For 11 crystals that contain tungsten, the densities of states near the Fermi level were calculated with LDA using VASP, and the results are collected below. The structures used here come from an earlier relaxation with r2SCAN. The mean atomic mass in the table is not a calculated result. It follows directly from the formula.

```
crystal            DOS within 0.2 eV of the Fermi level (states/eV per atom)  mean atomic mass (u)
WMoSi2Ge2 (Amm2)                                                         0.1                    80
Ta2WMoP4 (P3m1)                                                          0.4                    96
TaWO4 (Cmmm)                                                             0.4                    71
ZrW2N3 (P-3m1)                                                           0.4                    83
Zr2W2C3 (R3m)                                                            0.4                    84
Nb2W2Mo (Cm)                                                             0.5                   130
W3Mo2 (Fmmm)                                                             0.5                   149
TaW (Cmme)                                                               0.7                   182
Ir4W (I4/m)                                                              0.8                   191
Ru4W (I4/m)                                                              1.0                   118
Ta2AlW (P4_2/mmc)                                                        1.2                   143
```

The highest density of states near the Fermi level belongs to Ta2AlW, and the lowest to WMoSi2Ge2. Crystals with a higher mean atomic mass mostly have a higher density of states near the Fermi level as well. W3Mo2 does not fit this tendency. Its mean atomic mass is higher than that of Ru4W (149 u against 118 u), yet its density of states near the Fermi level is lower (0.5 states/eV per atom against 1.0 states/eV per atom). The 4 crystals that contain molybdenum have a mean density of states near the Fermi level of 0.4 states/eV per atom, the others one of 0.7 states/eV per atom.